For 17 crystals of space group Cmmm that contain tungsten, we calculated the mean nearest-neighbour distance, density and Drude plasma energy with PBEsol as implemented in the unnamed plane-wave code.

| crystal | mean nearest-neighbour distance (Å) | density (g/cm³) | Drude plasma energy (eV) |
|---|---|---|---|
| TaW | 2.7676 | 18.358 | 7.94 |
| Ta5W | 2.7960 | 17.439 | 7.46 |
| AgW3 | 2.7128 | 17.211 | 6.18 |
| RuW | 2.6186 | 16.223 | 4.89 |
| HfW2N | 2.1345 | 16.202 | 4.92 |
| TiW3 | 2.7181 | 15.884 | 6.56 |
| NbW | 2.7688 | 13.985 | 8.18 |
| TaWMo4 | 2.7219 | 13.190 | 7.08 |
| Co2WMo | 2.6053 | 13.089 | 6.46 |
| TiW | 2.7057 | 12.304 | 7.03 |
| NbWMo2 | 2.7115 | 12.244 | 7.30 |
| IrWO4 | 1.9652 | 11.167 | 3.70 |
| TaWSi2Ge2 | 2.6654 | 10.734 | 4.38 |
| TaWSi4 | 2.6407 | 9.533 | 4.32 |
| WMoSi2Ge2 | 2.6229 | 9.447 | 2.55 |
| NbWSi2Ge2 | 2.6662 | 9.048 | 4.19 |
| VWSi4 | 2.5642 | 7.400 | 3.77 |

The Drude plasma energy is highest for NbW and lowest for WMoSi2Ge2. The mean nearest-neighbour distance mostly increases with the Drude plasma energy, so a higher Drude plasma energy usually means a larger mean nearest-neighbour distance. Co2WMo and NbWSi2Ge2 run against this tendency. Co2WMo has the higher Drude plasma energy of the two (6.46 eV against 4.19 eV), yet its mean nearest-neighbour distance is smaller (2.6053 Å against 2.6662 Å). IrWO4 and VWSi4 match closely in Drude plasma energy (3.70 eV, 3.77 eV) but not in mean nearest-neighbour distance (1.9652 Å, 2.5642 Å). The 5 crystals that contain silicon have a mean Drude plasma energy of 3.84 eV, compared with 6.47 eV for the others.